## Minimum direct gaps in a set of crystals that contain cadmium

Below are 10 crystals that contain cadmium. Their minimum direct gaps come from LDA (VWN) calculations carried out in FLEUR MaX-R8.1. The geometries come from an earlier relaxation with PBE+D3(BJ). Unlike the other columns, the mean atomic mass comes directly from the formula, not from the calculations.

```
crystal	structure	mean atomic mass (u)	minimum direct gap (eV)
ZnCdCl4	C2/m	53	3.54
ZnCd2SnO4	Amm2	59	1.51
CdSnS3	R-3	65	0.51
CdSnS2	R3m	74	0.66
CaCdBr4	C2/m	79	2.77
CdSe	P3_221	96	0.52
CdHgBr4	P-4m2	105	1.45
CdI2	P6_3mc	122	2.11
CdPbI4	P2/m	138	2.38
CdPbI4	P3m1	138	2.01
```

ZnCdCl4 has the largest minimum direct gap in the table, 3.54 eV, and CdSnS3 the smallest, 0.51 eV. Sorting the crystals by minimum direct gap gives no clear pattern in their mean atomic mass. Of the crystals listed, 3 contain tin. Their mean minimum direct gap is 0.89 eV, compared with 2.11 eV for the others.